# Carbon-doped crystals, with calculated gap between filled and empty levels and distance to the site's neighbours

The unnamed code was used to calculate the gap between filled and empty levels and distance to the site's neighbours of 9 carbon-doped crystals with r2SCAN+D3(BJ), and the results were entered in the table.

```
crystal  crystal structure                     defect  gap between filled and empty levels (eV)  mean distance to neighbours (Å)
Ga6PN5                  Cm  C-doped, cell of 24 atoms                                     0.000                            1.954
Al2AsP                P3m1  C-doped, cell of 48 atoms                                     0.000                            2.025
As2S3                 C2/m  C-doped, cell of 30 atoms                                     0.000                            2.411
MoS2              P6_3/mmc  C-doped, cell of 24 atoms                                     0.307                            2.018
InSe              P6_3/mmc  C-doped, cell of 32 atoms                                     0.350                            2.146
MoSe2             P6_3/mmc  C-doped, cell of 24 atoms                                     0.385                            2.020
ZnS               wurtzite  C-doped, cell of 48 atoms                                     0.801                            2.095
SiS2             CdI2 type  C-doped, cell of 72 atoms                                     0.947                            1.936
SrTiO3              I4/mcm  C-doped, cell of 40 atoms                                     1.249                            2.067
```

Between the distance to the site's neighbours and the gap between filled and empty levels, the table revealed no consistent tendency. Of the crystals listed, C-doped As2S3 had the largest distance to the site's neighbours, 2.411 Å, and C-doped SiS2 had the smallest distance to the site's neighbours, 1.936 Å. For C-doped Ga6PN5 the distance to the site's neighbours came to 1.954 Å and for C-doped SiS2 to 1.936 Å, almost the same, yet the gap between filled and empty levels was 0.000 eV for C-doped Ga6PN5 and 0.947 eV for C-doped SiS2.